## Calculated band gap and lattice parameter a of crystals of space group P-3m1

The following table gives calculated values of band gap and lattice parameter a for 8 crystals of space group P-3m1. All values were obtained with revPBE in VASP.

\begin{tabular}{lrr}
\hline
crystal & band gap (eV) & a (Å) \\
\hline
Y2O3 & 4.188 & 3.69 \\
Sr3MgNb2O9 & 2.794 & 5.74 \\
Ba3MgNb2O9 & 2.784 & 5.88 \\
MgNb2Pb3O9 & 2.712 & 5.79 \\
Mg2PbSe2S & 1.187 & 4.00 \\
Cd2PbSe2S & 0.317 & 4.15 \\
Hg2PbSe2S & 0.000 & 4.19 \\
Zn2PbSe2S & 0.000 & 3.94 \\
\hline
\end{tabular}

The table offers no clear connection between the band gap of a crystal and its lattice parameter a. The mean lattice parameter a is 5.80 Å among the 3 crystals that contain niobium and 3.99 Å among those that do not.